**Computed change in volume per atom, maximum gap near the Fermi level and distance to the site's neighbours of selected titanium-doped crystals**

The following table gives calculated change in volume per atom, maximum gap near the Fermi level and distance to the site's neighbours for 15 titanium-doped crystals. The calculations used PBEsol and were carried out with Quantum ESPRESSO 7.5.

\begin{tabular}{lrrrrr}
\hline
crystal & crystal structure & defect & change in volume (\%) & max. gap near the Fermi level (eV) & mean distance to neighbours (Å) \\
\hline
YScInN3 & Imm2 & Ti-doped, cell of 30 atoms & -2.678 & 1.0 & 2.186 \\
Y2AlGaN4 & P2/m & Ti-doped, cell of 32 atoms & -0.485 & 0.4 & 2.151 \\
In2CuAgTe4 & I-4 & Ti-doped, cell of 32 atoms & -0.867 & 0.3 & 2.672 \\
TaAlO4 & Cmmm & Ti-doped, cell of 24 atoms & -1.307 & 1.9 & 1.955 \\
GeO2 & P4\_2/mnm & Ti-doped, cell of 24 atoms & 1.433 & 1.9 & 1.938 \\
LiNbO3 & R3c & Ti-doped, cell of 40 atoms & -0.519 & 3.3 & 1.974 \\
HfO2 & P2\_1/c & Ti-doped, cell of 24 atoms & -1.735 & 3.0 & 2.083 \\
Sc3InN4 & I4/mmm & Ti-doped, cell of 32 atoms & -1.245 & 0.4 & 2.147 \\
CrF3 & R-3c & Ti-doped, cell of 32 atoms & 2.963 & 0.7 & 1.903 \\
Y2ScInN4 & R3m & Ti-doped, cell of 32 atoms & -1.796 & 0.4 & 2.189 \\
Zr3HfO8 & I-42m & Ti-doped, cell of 24 atoms & -0.642 & 3.4 & 1.877 \\
NbInO4 & P2/c & Ti-doped, cell of 24 atoms & -0.695 & 3.2 & 1.979 \\
ZrO2 & P4\_2/nmc & Ti-doped, cell of 24 atoms & -1.730 & 3.6 & 1.874 \\
ZrHf3O8 & P-42m & Ti-doped, cell of 24 atoms & -1.507 & 3.5 & 1.879 \\
ZrHfO4 & P-4m2 & Ti-doped, cell of 24 atoms & -1.822 & 3.5 & 1.879 \\
\hline
\end{tabular}

In general, a larger maximum gap near the Fermi level is accompanied by a smaller distance to the site's neighbours, with some exceptions. Ti-doped HfO2 and Ti-doped CrF3 run against the tendency: with a maximum gap near the Fermi level of 3.0 eV against 0.7 eV, Ti-doped HfO2 has the larger maximum gap near the Fermi level, whereas its distance to the site's neighbours, 2.083 Å against 1.903 Å, is larger.

The distance to the site's neighbours ranges from 1.874 Å for Ti-doped ZrO2 to 2.672 Å for Ti-doped In2CuAgTe4. The mean distance to the site's neighbours is 2.235 Å for the 5 crystals that contain indium and 1.951 Å for the rest of the table.